# Results for crystals of space group P4/mmm that contain tellurium: volume per atom and formation energy

The following table contains calculated volume per atom and formation energy for 9 crystals of space group P4/mmm that contain tellurium. The calculations were done with PBEsol in CP2K 2026.2.

```
crystal    volume per atom (Å³)  formation energy (eV/atom)
In8Te3SO8                17.198                     -0.9642
CuGeTeSe                 21.233                     -0.0631
GePbTeSe                 28.823                     -0.2034
Y8Te3SO8                 18.217                     -3.1144
Sn2TeSe                  30.061                     -0.3812
PtGeTeSe                 21.374                     -0.1137
GeSnTeSe                 27.654                     -0.2046
SrMgTe2                  32.232                     -1.1187
GeSnTe2                  29.505                     -0.1832
```

The smallest volume per atom in this set is that of In8Te3SO8 (17.198 Å³), and the largest is that of SrMgTe2 (32.232 Å³). In this table I see no clear relation between the formation energy and the volume per atom. Averaged over the 3 crystals that contain tin, the volume per atom is 29.073 Å³. For the remaining crystals, the mean is 23.180 Å³. I should add that these results say nothing about whether each crystal can actually be made. Some have not been made and exist only on paper.